I used Quantum ESPRESSO with PBEsol to calculate the formation energies for 17 crystals of three elements. The table gives the values I obtained. I added the mean atomic mass for comparison. It is taken from the formula and is not an output of the calculations.

```
crystal                   formation energy (eV/atom)  mean atomic mass (u)
KMnF3 (cubic perovskite)                     -2.5966                 30.21
Li2Ag4O3 (P-3m1)                             -0.4647                 54.82
Ta3AlC (Pm-3m)                               -0.1392                116.37
TaPtSi (Pnma)                                -0.7707                134.71
Cd3HgS4 (Cm)                                 -0.5144                 83.26
Ta3NbC2 (P2_1/m)                             -0.6432                109.96
W2MoSi6 (Fmmm)                               -0.4994                 70.24
NiMoP (P-62m)                                -0.3222                 61.87
Li6TeC (P-6m2)                               -0.1091                 22.66
Tl3SbBr6 (Fm-3m)                             -0.7516                121.43
CdSn2Cl6 (P-31m)                             -1.0261                 62.50
Fe3NiB4 (Pm)                                 -0.4158                 33.68
HfTiO4 (P4/nbm)                              -3.3766                 48.39
Sc3AuPt2 (P-3m1)                             -1.0736                120.33
B7SbN6 (I-4m2)                               -0.7988                 20.11
HfMo2N3 (P-3m1)                              -0.9051                 68.74
ScIn3O6 (R-3)                                -2.1379                 48.54
```

I also checked whether the formation energy depends on the mean atomic mass, but the values in the table show no clear link. If I only take the 3 crystals that contain oxygen, the mean formation energy is -1.9931 eV/atom. The other crystals give a mean of -0.7547 eV/atom. I found the highest formation energy for Li6TeC, at -0.1091 eV/atom, while the lowest belongs to HfTiO4, at -3.3766 eV/atom.